Calculated minimum direct gap, mean nearest-neighbour distance and electron affinity, films that contain selenium

For 20 films that contain selenium I ran LDA calculations in GPAW 26.7.0. The table gives the resulting minimum direct gap, mean nearest-neighbour distance and electron affinity.

```
crystal          crystal structure    film  minimum direct gap (eV)  mean nearest-neighbour distance (Å)  electron affinity (eV)
K2Se(111)             antifluorite   4.3 Å                    2.124                                3.220                    1.58
Pb3SeS2(11-20)               P-3m1   4.2 Å                    1.732                                2.687                    3.45
LiBSe2(11-20)                 P3m1   7.0 Å                    1.419                                2.064                    3.65
MgSnSeS(11-20)                 R3m   7.8 Å                    1.320                                2.510                    3.68
Cd2TeSe(11-20)                P3m1   4.4 Å                    2.126                                2.573                    3.71
MgZnSe2(11-20)                 R3m   6.1 Å                    2.216                                2.401                    3.76
Zn2SeS(11-20)                 P3m1   9.6 Å                    2.179                                2.293                    3.84
TlBiTeSe(11-20)                R3m   4.3 Å                    1.132                                2.790                    3.85
Zn3SeS2(010)                    Cc  11.4 Å                    2.145                                2.276                    3.90
ZnSe(110)              zinc blende   5.9 Å                    1.913                                2.363                    4.00
ZnCd2SeS2(010)                  Cm   6.0 Å                    1.708                                2.343                    4.22
Cd3Te2Se(11-20)               P3m1   8.9 Å                    1.288                                2.644                    4.23
Li2Bi2Se3S(100)               Imm2   8.4 Å                    0.665                                2.659                    4.37
BiSeI(010)                    Pnma   8.4 Å                    1.684                                2.766                    4.42
Sc2GeTe3Se(010)               Imm2   8.6 Å                    0.640                                2.670                    4.42
Hg2TeSe(11-20)                P3m1   6.6 Å                    1.038                                2.624                    4.47
Bi2Se3(100)                   Pnma  11.6 Å                    0.954                                2.754                    4.53
Pt2TeSeS2(010)                  Cm   3.8 Å                    0.522                                2.259                    4.59
GeSe2(010)                    Fdd2  21.3 Å                    1.358                                2.362                    4.59
PdPtSe2S2(010)              P2_1/c   5.6 Å                    0.380                                2.263                    5.13
```

The mean nearest-neighbour distance ranges from 2.064 Å for LiBSe2(11-20) to 3.220 Å for K2Se(111). The mean nearest-neighbour distance does not track the electron affinity here, as far as I can see. The electron affinity hardly differs between LiBSe2(11-20) (3.65 eV) and Cd2TeSe(11-20) (3.71 eV). The mean nearest-neighbour distance does: 2.064 Å against 2.573 Å.